## Chlorine vacancies compared by maximum shift of a host atom and maximum atomic spin moment

Here we collect calculated values of the maximum shift of a host atom and maximum atomic spin moment for 7 chlorine vacancies. Every value comes from r2SCAN calculations run in VASP.

| crystal | crystal structure | defect | max. shift of a host atom (Å) | max. spin moment of an atom (μB) |
|---|---|---|---|---|
| KCl | rock salt | Cl vacancy, cell of 31 atoms | 0.02 | 0.01 |
| Na3ClO | Pm-3m | Cl vacancy, cell of 39 atoms | 0.02 | 0.02 |
| CsCl | rock salt | Cl vacancy, cell of 31 atoms | 0.03 | 0.01 |
| Li6VCl8 | Fm-3m | Cl vacancy (6-fold site), cell of 29 atoms | 0.03 | 2.64 |
| CdCl2 | – | Cl vacancy, sheet, cell of 35 atoms | 0.17 | 0.07 |
| LuYCl6 | P-6 | Cl vacancy (next to 8 Cl, 2 Lu and 1 Y), cell of 23 atoms | 0.36 | 0.20 |
| CsRbICl | P4mm | Cl vacancy, cell of 31 atoms | 0.74 | 0.01 |

The maximum shift of a host atom and the maximum atomic spin moment show no obvious connection across these crystals.